## Comparison of distance to the site's neighbours, change in volume per atom and density of states near the Fermi level across point defects in crystals that contain titanium

Calculations with PBE in Quantum ESPRESSO gave the distance to the site's neighbours, change in volume per atom and density of states near the Fermi level of the 11 point defects in crystals that contain titanium shown below.

```
crystal,crystal structure,defect,mean distance to neighbours (Å),change in volume (%),DOS within 0.4 eV of the Fermi level (states/eV per atom)
Ti4Al7Co,Pmmm,14.3% Zn,2.804,-0.772,0.667
Hf2TiN3,Immm,25% Ta,2.219,-1.668,0.392
Ti3Sb,Pm-3n,12.5% P,2.750,-1.935,1.433
TiSi,Pnma,25% Ta,2.652,0.534,0.454
Ti2Si3Ge,C2,5.56% As,2.746,0.571,0.348
TiC,P6_3/mmc,"P-doped, cell of 32 atoms",2.295,3.161,0.192
Ba2TiNbO6,P4/mmm,12.5% La,2.827,-0.487,0.249
Ti3Ir,Pm-3n,"Pt-doped, cell of 32 atoms",2.822,0.204,1.316
Hf2Ti3C5,R-3m,11.1% W,2.188,-0.145,0.211
TiO,P-62m,"Zr-doped, cell of 36 atoms",2.178,1.670,0.200
TiAl,P4/mmm,6.25% B,2.732,-2.202,0.837
```

Where the change in volume per atom is larger, the density of states near the Fermi level is mostly lower. An exception is Pt-doped Ti3Ir. With a larger change in volume per atom than Hf2TiN3 with 25% Ta (0.204 % and −1.668 %), it has the higher density of states near the Fermi level (1.316 states/eV per atom and 0.392 states/eV per atom).